## Mean nearest-neighbour distance, density and density of states near the Fermi level of crystals of three elements

Each row of the table is one of 11 crystals of three elements. The columns give the mean nearest-neighbour distance, density and density of states near the Fermi level. These are results of rVV10 calculations in the unnamed plane-wave code.

```
crystal,structure,mean nearest-neighbour distance (Å),density (g/cm³),DOS within 0.2 eV of the Fermi level (states/eV per atom)
Ga2GeTe4,R3m,2.841,6.0,0.31
HfPtTe4,P2/m,2.813,8.2,0.40
MoSnSe4,P-6m2,2.690,6.1,0.32
HfTiSe4,C2/m,2.623,6.2,0.21
TiIrSe4,P2/m,2.558,7.1,0.53
WSn2S6,P-3m1,2.558,5.2,0.21
Zr2TaS6,C2/m,2.530,4.7,0.36
TcBrN,P-6m2,2.378,7.1,0.81
Ga2CoS4,P-3m1,2.312,3.9,0.24
SiSn4C3,Pmm2,2.239,5.7,0.37
AlBAs2,C2/m,2.118,4.1,0.10
```

HfPtTe4 has the highest density, with 8.2 g/cm³. Ga2CoS4 has the lowest, with 3.9 g/cm³. Crystals with a higher density mostly have a higher density of states near the Fermi level as well. An exception is HfTiSe4. Its density of 6.2 g/cm³ is higher than the 4.7 g/cm³ of Zr2TaS6. Its density of states near the Fermi level of 0.21 states/eV per atom is lower than the 0.36 states/eV per atom of Zr2TaS6. The mean density is 4.6 g/cm³ for the 3 crystals that contain sulfur. It is 6.3 g/cm³ for the others.